## Table of minimum direct gap and volume per atom for crystals of space group Cm that contain sulfur

The minimum direct gap and volume per atom of 11 crystals of space group Cm that contain sulfur are given below. These values come from calculations with r2SCAN in VASP.

```
crystal      minimum direct gap (eV)  volume per atom (Å³)
Pb2Sb2Te3S2                    0.452                33.888
Ge2Bi2Te4S                     0.685                32.972
HgPb3Se2S2                     1.311                32.841
Ge2Sb2Te4S                     0.484                30.989
Ge2As2Te4S                     0.355                28.443
Ge2As2Te3S2                    0.371                27.618
Au2HgSnSe3S                    0.649                27.088
Zn7Te5SeS                      1.493                26.246
Al2Se2S                        1.800                24.062
Mg3Zn2Se2S3                    2.956                22.642
Zr2Si2SO7                      3.588                12.359
```

Look at the column for the minimum direct gap. Its largest entry, 3.588 eV, is that of Zr2Si2SO7. Its smallest entry, 0.355 eV, is that of Ge2As2Te4S. There is a general trend between the minimum direct gap and the volume per atom. It is not strict, but a larger minimum direct gap mostly means a smaller volume per atom. An example against the trend is Ge2Bi2Te4S compared with Ge2As2Te3S2. With 0.685 eV against 0.371 eV, Ge2Bi2Te4S has the larger minimum direct gap. Its volume per atom, however, is larger: 32.972 Å³ against 27.618 Å³.